**Crystals of space group R3m and their volume per atom and elastic constant C12**

The volume per atom and elastic constant C12 in this table came from PBE calculations run in VASP 6.6.1, one for each of the 17 crystals of space group R3m. As a rule, PBE gives slightly too large volumes and therefore slightly too low densities.

```
crystal      volume per atom (Å³)  C12 (GPa)
Zr2Co2BiSb                   19.5         77
AlCuSeS                      20.9         56
Al2In3SbAs4                  28.4         49
GaAlP2                       20.9         48
Al2AsP                       22.2         46
CrAgS2                       18.4         45
Zn4CdTeS4                    23.1         43
CsLaNF                       23.1         42
CdHgS2                       26.6         41
MgHg4S5                      26.2         41
ZnCd3Se3S                    27.2         39
GaAlAs2                      23.7         38
In5AsP4                      27.1         37
Zn2TeS                       24.7         33
ZnHgTeS                      28.1         32
SnPbTeS                      30.0         27
HgCdTe2                      36.6         26
```

As a tendency rather than a strict rule, the crystals with the larger volumes per atom had the lower elastic constants C12. An exception we marked was Al2In3SbAs4. Its volume per atom of 28.4 Å³ was larger than the 23.7 Å³ of GaAlAs2, but its elastic constant C12 of 49 GPa came out higher than the 38 GPa of GaAlAs2. The 5 crystals that contain tellurium had a mean elastic constant C12 of 32 GPa, compared with 47 GPa for the others. The highest elastic constant C12 in the table belonged to Zr2Co2BiSb (77 GPa), and the lowest elastic constant C12 belonged to HgCdTe2 (26 GPa).